## Computed Grüneisen parameters in a set of crystals of space group Pm-3m

This table holds calculated Grüneisen parameters for 18 crystals of space group Pm-3m. The method was PBEsol, and the program VASP. Mean atomic masses follow from the formulas alone and are not part of the computed results.

```
crystal   Grüneisen parameter at 300 K  mean atomic mass (u)
Co3NiSi8                         1.655                 38.35
Y4Sb3P                           1.715                 93.98
Sc3TiN4                          1.944                 29.85
Y3TlC                            1.254                 96.62
Ba4Se3S                          1.493                102.29
YPb3S4                           2.321                104.84
Sc4As3P                          1.493                 54.45
Sc3ZrN4                          1.682                 35.27
Mg8SiGe3                         1.367                 36.70
Rb4Br3Cl                         1.665                 77.13
Ti3NbH8                          1.012                 20.38
Sr3BiN                           1.365                 97.17
ScHf3N4                          1.741                 79.56
SrCa3S4                          1.492                 42.01
Zr3HfN4                          1.789                 63.52
SrCa3Se4                         1.500                 65.47
SrCa3Te4                         1.490                 89.78
K4HCl3                           1.814                 32.97
```

In this table the Grüneisen parameter and the mean atomic mass show no clear relation. Y4Sb3P and Sc3ZrN4 have nearly the same Grüneisen parameter (1.715 and 1.682) but clearly different values of mean atomic mass (93.98 u and 35.27 u).